# Calculated ionisation energy, band gap and electron affinity of films that contain oxygen

The table lists the ionisation energy, band gap and electron affinity of 10 films that contain oxygen, calculated with HSEsol in VASP. The structures had been relaxed beforehand with a different method, PBE.

```
crystal          crystal structure                     film  ionisation energy (eV)  band gap (eV)  electron affinity (eV)
CuBiSeO(100)                P4/nmm                    4.0 Å                   4.571           1.16                   3.414
Sr3Mn2O5(001)                    –  13 Å, Mn at the surface                   6.185           1.97                   4.215
Ba2Sr3O5(001)                    –  13 Å, Ba at the surface                   3.207           2.17                   1.033
CaHfTeO2(100)                 I4mm                    3.8 Å                   4.866           2.42                   2.447
Si5Te2O8(001)                    –   9 Å, Te at the surface                   6.312           2.43                   3.887
CeO2(111)                 fluorite                    6.3 Å                   7.207           3.37                   3.834
CaMgSn2O6(0001)                  –  10 Å, Ca at the surface                   4.801           3.82                   0.977
GeO2(0001)                  P3_121                    7.7 Å                   9.610           4.19                   5.421
YScO3(11-20)                  P3m1                    7.1 Å                   5.570           4.19                   1.376
MgSnO3(0001)                     –  10 Å, Mg at the surface                   7.394           4.49                   2.907
```

Where the electron affinity is larger, the ionisation energy tends to be higher as well. The tendency does not hold for CuBiSeO(100) against YScO3(11-20). With an electron affinity of 3.414 eV against 1.376 eV, CuBiSeO(100) still has an ionisation energy of 4.571 eV, which is lower than the 5.570 eV of YScO3(11-20). The electron affinity ranges from 0.977 eV for CaMgSn2O6(0001) to 5.421 eV for GeO2(0001).